# Comparison of effective electron mass, minimum direct gap and effective hole mass across crystals of four elements

This page collects the effective electron mass, minimum direct gap and effective hole mass of 7 crystals of four elements, as calculated with vdW-DF in SIESTA 5.4.2. Structures were not relaxed in these runs but taken from a prior relaxation with PBE+D3(BJ).

| crystal | electron mass (mₑ) | minimum direct gap (eV) | hole mass (mₑ) |
|---|---|---|---|
| Ga3InTe2Se2 (P3m1) | 0.08 | 0.4 | 0.14 |
| Ga2In2Se3S (P3m1) | 0.12 | 0.7 | 0.24 |
| Ga3InSe3S (P3m1) | 0.13 | 0.8 | 0.25 |
| ZrSnSeS3 (P3m1) | 0.45 | 1.3 | 0.32 |
| WMoSe2S2 (P-6m2) | 0.67 | 0.8 | 0.75 |
| CaMg2HgO4 (R3m) | 0.39 | 1.6 | 1.44 |
| Mo2TeSeS2 (Pm) | 0.71 | 0.6 | 3.39 |

Mo2TeSeS2 has the largest effective electron mass in the table, at 0.71 mₑ, while Ga3InTe2Se2 has the smallest effective electron mass, at 0.08 mₑ. Crystals with a larger effective hole mass mostly show a larger effective electron mass as well, with some exceptions.

This does not hold for CaMg2HgO4 and ZrSnSeS3. The effective hole mass of CaMg2HgO4 is larger (1.44 mₑ against 0.32 mₑ), but its effective electron mass of 0.39 mₑ is smaller than the 0.45 mₑ of ZrSnSeS3. Of the crystals in the table, 3 contain indium. Their mean effective electron mass is 0.11 mₑ, while that of the others is 0.56 mₑ.